**Density and net spin moment per atom computed for a set of crystals of four elements**

The table lists density and net spin moment per atom for 17 crystals of four elements, calculated with rev-vdW-DF2 in VASP. It should be kept in mind that these calculations say nothing about whether each crystal can actually be made. Some of them are known only on paper.

```json
[
  {"crystal": "TiSi2SnC2", "structure": "P3m1", "density (g/cm³)": 4.8, "net moment per atom (μB)": 0.04},
  {"crystal": "VWMo2Te8", "structure": "P3m1", "density (g/cm³)": 7.9, "net moment per atom (μB)": 0.07},
  {"crystal": "NiH12N6O4", "structure": "C2/m", "density (g/cm³)": 2.0, "net moment per atom (μB)": 0.09},
  {"crystal": "V3MoTe2Se6", "structure": "Pm", "density (g/cm³)": 6.3, "net moment per atom (μB)": 0.14},
  {"crystal": "MoSiSnO6", "structure": "R3", "density (g/cm³)": 5.5, "net moment per atom (μB)": 0.22},
  {"crystal": "CrTl2Ni3Se4", "structure": "P-4m2", "density (g/cm³)": 7.7, "net moment per atom (μB)": 0.23},
  {"crystal": "CrTl2Fe3Se4", "structure": "P-4m2", "density (g/cm³)": 7.9, "net moment per atom (μB)": 0.30},
  {"crystal": "AlCoSb2O6", "structure": "Pmm2", "density (g/cm³)": 5.8, "net moment per atom (μB)": 0.40},
  {"crystal": "AlCoBi2O6", "structure": "Pmm2", "density (g/cm³)": 7.8, "net moment per atom (μB)": 0.40},
  {"crystal": "LiCoPO4", "structure": "Pnma", "density (g/cm³)": 3.9, "net moment per atom (μB)": 0.43},
  {"crystal": "CrGaS2Br2", "structure": "Pmm2", "density (g/cm³)": 4.2, "net moment per atom (μB)": 0.50},
  {"crystal": "CrCuIN", "structure": "R3m", "density (g/cm³)": 6.1, "net moment per atom (μB)": 0.80},
  {"crystal": "Mn2CoNiGe2", "structure": "P-6m2", "density (g/cm³)": 8.4, "net moment per atom (μB)": 0.95},
  {"crystal": "Cr4S3Br4O", "structure": "Pmm2", "density (g/cm³)": 4.2, "net moment per atom (μB)": 1.00},
  {"crystal": "Cr4Se3Cl4O", "structure": "Pmm2", "density (g/cm³)": 4.2, "net moment per atom (μB)": 1.00},
  {"crystal": "Cr2TeI2O", "structure": "Pmm2", "density (g/cm³)": 5.5, "net moment per atom (μB)": 1.01},
  {"crystal": "Cr2TeBr2O", "structure": "Pmm2", "density (g/cm³)": 4.7, "net moment per atom (μB)": 1.06}
]
```

Of all the entries, Mn2CoNiGe2 reaches the highest density and NiH12N6O4 the lowest, with 8.4 g/cm³ and 2.0 g/cm³ respectively. Knowing the density of a crystal in this set says little about its net spin moment per atom. The mean density is 4.8 g/cm³ for the 9 crystals that contain oxygen and 6.7 g/cm³ for all other entries.